### Crystals of space group Fm-3m that contain carbon: calculated lattice parameter a, density and formation energy

Calculated values of the lattice parameter a, density and formation energy are reported for 9 crystals of space group Fm-3m that contain carbon. GPAW was used throughout, with PBEsol as the method.

```
crystal      a (Å)  density (g/cm³)  formation energy (eV/atom)
ZrC12       7.1169             4.34                      2.0888
Ba2CdNiC6   8.4733             5.65                      1.9672
Ti2Ga6C     8.1753             6.40                      0.2287
Hf2Ga6C     8.3404             9.01                      0.1756
Zr2Ga6C     8.3466             7.00                      0.0609
AlInFe6C2   7.5575             7.71                     -0.0923
Y6Tl2SiC   10.1464             6.25                     -0.4366
Y6AlGaC2    9.6395             4.85                     -0.4931
Y6GaInC2    9.6656             5.46                     -0.5628
```

The lattice parameter a ranges from 7.1169 Å for ZrC12 to 10.1464 Å for Y6Tl2SiC. A tendency for the lattice parameter a to be smaller in crystals whose formation energy is higher can be seen in the table. An exception is found for Ba2CdNiC6 and AlInFe6C2. The formation energy of Ba2CdNiC6 is higher (1.9672 eV/atom against -0.0923 eV/atom), yet its lattice parameter a is larger (8.4733 Å against 7.5575 Å). The 3 crystals that contain yttrium have a mean lattice parameter a of 9.8172 Å, compared with 8.0017 Å for the others. Along the series Ti2Ga6C 8.1753 Å, Zr2Ga6C 8.3466 Å, Hf2Ga6C 8.3404 Å, in which one element is exchanged for the one below it in the same group, the lattice parameter a does not follow a monotonic course.